**Point defects in crystals that contain germanium: maximum atomic spin moment and substitution energy**

With PBE in VASP 6.6.1, we calculate the maximum atomic spin moment and substitution energy of 12 point defects in crystals that contain germanium and list them below.

```
crystal    crystal structure                      defect  max. spin moment of an atom (μB)  substitution energy (eV)
Hf3Ge3N8                 P-6  Al-doped, cell of 28 atoms                              0.14                    -1.163
FeCu2GeS4              I-42m  Nb-doped, cell of 32 atoms                              3.08                    -0.927
Mg2TiGeO6                 R3   F-doped, cell of 40 atoms                              0.45                     0.317
Li4SiGeS6                 Cm  Mg-doped, cell of 36 atoms                              0.21                     0.524
K2GeAs2                 Ibam  Sn-doped, cell of 30 atoms                              0.26                     1.149
Y2SiGeO7                  Cm   F-doped, cell of 33 atoms                              0.23                     1.756
TiGeO4                  Cmmm   V-doped, cell of 24 atoms                              0.84                     2.164
Si2GeN4                   Cc  Sb-doped, cell of 28 atoms                              0.18                     3.692
GeSn3O8                 Pmmm   P-doped, cell of 24 atoms                              0.31                     5.411
Si3GeO8                   C2  Ga-doped, cell of 24 atoms                              0.14                     5.690
SiGe3O8                 Cmmm  As-doped, cell of 24 atoms                              0.34                     6.404
MgGeO3                   R-3  Ag-doped, cell of 40 atoms                              0.41                     6.721
```

The substitution energy ranges from -1.163 eV for Al-doped Hf3Ge3N8 to 6.721 eV for Ag-doped MgGeO3. In this table, the maximum atomic spin moment and the substitution energy show no clear relation.

These are neutral defects. Their energies use the pure elements as the reservoir for exchanged atoms.